# Maximum atomic spin moment and work function of films that contain oxygen

The table below lists maximum atomic spin moment and work function for 6 films that contain oxygen. These are calculated values, obtained with PBEsol+U using VASP 6.6.1. Before these calculations, the structures had been relaxed with a different method, PBEsol.

| crystal | crystal structure | film | max. spin moment of an atom (μB) | work function (eV) |
|---|---|---|---|---|
| TiRuO4(100) | Cmmm | 6.5 Å | 0.268 | 5.76 |
| Ti3Nb3S2O10(100) | – | 10 Å, S at the surface | 0.879 | 5.29 |
| Ti3Nb3Se2O10(100) | – | 10 Å, Se at the surface | 0.919 | 5.10 |
| VO2(100) | – | 9 Å, O at the surface | 1.432 | 5.90 |
| NbVO4(010) | Pmma | 7.8 Å | 1.773 | 4.28 |
| Sr2CrO4(001) | I4/mmm | 18.8 Å | 2.131 | 3.38 |

The work function and the maximum atomic spin moment broadly run in opposite directions here. A larger work function usually means a smaller maximum atomic spin moment, though not in every case. The trend does not hold everywhere. VO2(100) has a larger work function than Ti3Nb3S2O10(100) (5.90 eV vs. 5.29 eV), and still its maximum atomic spin moment (1.432 μB) is larger than that of Ti3Nb3S2O10(100) (0.879 μB). The maximum atomic spin moment is largest for Sr2CrO4(001), with 2.131 μB, and smallest for TiRuO4(100), with 0.268 μB.